This table gives 6 fluorine interstitials and their gap between filled and empty levels and defect formation energy. All values come from LDA calculations run in SIESTA.

| crystal | crystal structure | defect | gap between filled and empty levels (eV) | defect formation energy (eV) |
|---|---|---|---|---|
| SnO2 | P4_2/mnm | F interstitial, cell of 25 atoms | 0.3 | 0.3 |
| Mo2SeS3 | P3m1 | F interstitial, cell of 25 atoms | 0.0 | −1.0 |
| LiAlO2 | R-3m | F interstitial, cell of 29 atoms | 1.0 | 2.1 |
| LiNbO3 | R3c | F interstitial, cell of 41 atoms | 0.5 | −0.1 |
| CuI | zinc blende | F interstitial, cell of 33 atoms | 0.0 | −2.5 |
| ZrHf3O8 | P-4m2 | F interstitial, cell of 49 atoms | 0.0 | −0.1 |

Crystals with a larger gap between filled and empty levels mostly have a higher defect formation energy as well. The tendency does not hold for the F interstitial in LiNbO3 and the F interstitial in SnO2. The gap between filled and empty levels of the F interstitial in LiNbO3 is larger: 0.5 eV against 0.3 eV. But its defect formation energy is lower: −0.1 eV against 0.3 eV.

The defect energies assume neutral defects. Atoms are exchanged with the pure elements.